The following table holds the lattice parameter a, Young's modulus and Debye temperature of 12 crystals of space group Im-3m. Each value was obtained from an EAM calculation in LAMMPS 22 Jul 2025.

| crystal | a (Å) | Young's modulus (GPa) | elastic Debye temperature (K) |
|---|---|---|---|
| Fe4Co3Ni | 5.67 | 165 | 402.7 |
| Al12Cu3Pt | 7.91 | 109 | 396.6 |
| CoW7 | 6.29 | 357 | 370.2 |
| Fe7Pt | 5.69 | 231 | 425.3 |
| Ta3Mo5 | 6.40 | 257 | 360.2 |
| Al12CuPt3 | 7.88 | 129 | 363.0 |
| Al12Ag3Au | 8.12 | 72 | 293.6 |
| Ta7Ag | 6.62 | 169 | 255.0 |
| Al12AgAu3 | 8.13 | 67 | 257.6 |
| AgMo7 | 6.34 | 278 | 430.8 |
| FeMo7 | 6.24 | 299 | 458.3 |
| Fe7W | 5.78 | 243 | 445.3 |

Crystals with a larger lattice parameter a tend to have a lower Debye temperature. The tendency does not hold for Al12Cu3Pt and Ta3Mo5. Although the lattice parameter a is larger for Al12Cu3Pt, at 7.91 Å compared with 6.40 Å, its Debye temperature of 396.6 K is higher than the 360.2 K of Ta3Mo5.

A further exception appears when FeMo7 is compared with Fe4Co3Ni. Here FeMo7 shows the larger lattice parameter a (6.24 Å against 5.67 Å). Yet its Debye temperature of 458.3 K is higher than the 402.7 K found for Fe4Co3Ni. Similar lattice parameters a need not mean similar Debye temperatures. For CoW7 and FeMo7 the lattice parameter a is 6.29 Å and 6.24 Å, while the Debye temperature is 370.2 K and 458.3 K.